Table of density of states near the Fermi level and work function for films with (001) faces

This table lists the density of states near the Fermi level and work function of 8 films with (001) faces, as calculated with PBEsol in GPAW. The crystal structures had been relaxed with r2SCAN before these calculations.

```
crystal        crystal structure    film  DOS within 0.2 eV of the Fermi level (states/eV per atom)  work function (eV)
YS(001)                rock salt  16.4 Å                                                      0.401                2.53
TaAg(001)                 P4/nmm  12.1 Å                                                      1.263                4.64
GaP(001)               rock salt  10.2 Å                                                      0.494                4.76
Ta8Au(001)                I4/mmm   3.4 Å                                                      1.330                3.97
PtSn4(001)                  Ccce   9.6 Å                                                      0.542                4.26
Ti2NbWO8(001)               Immm   6.8 Å                                                      0.923                4.70
VC(001)                rock salt  10.3 Å                                                      0.569                4.33
YSb(001)               rock salt  18.4 Å                                                      0.120                4.17
```

Work function shows no clear dependence on density of states near the Fermi level here. With 4.76 eV, GaP(001) has the largest work function listed, while YS(001) has the smallest at 2.53 eV.